For this exercise we computed the transverse speed of sound and maximum zone-centre phonon frequency without LO shift of 12 crystals of four elements with PET-OMat-S, using UPET, and collected the results in the following table.

```
crystal             transverse speed of sound (km/s)  max. phonon at Γ, no LO shift (cm⁻¹)
NbW3Si7Ge (Cm)                                 4.058                                412.86
ZrHf2CN2 (I4/mmm)                              3.763                                575.18
Al3Ga3As2N4 (Pmm2)                             3.517                                604.45
Al2In2AsN5 (R3m)                               3.071                                699.38
YScGa2N4 (Pm)                                  2.803                                654.96
MnFe3Co2Ni2 (Fmmm)                             2.700                                296.64
Al2Ga2Sb3As (Fmm2)                             2.578                                326.80
GaCuSeS (Cc)                                   2.526                                318.31
ZrTiTa2Si4 (Pmmm)                              2.489                                391.81
SrEuMg4Sb4 (P2/m)                              2.375                                252.40
TiCo6Si3Pb3 (P3m1)                             1.988                                380.26
Ga2In2Bi3As (Pmm2)                             1.644                                187.23
```

Crystals with a higher transverse speed of sound tend to have a higher maximum zone-centre phonon frequency without LO shift as well. You can see an exception in NbW3Si7Ge and Al2In2AsN5: NbW3Si7Ge has the higher transverse speed of sound of the two, 4.058 km/s compared with 3.071 km/s, and still its maximum zone-centre phonon frequency without LO shift (412.86 cm⁻¹) is lower than that of Al2In2AsN5 (699.38 cm⁻¹).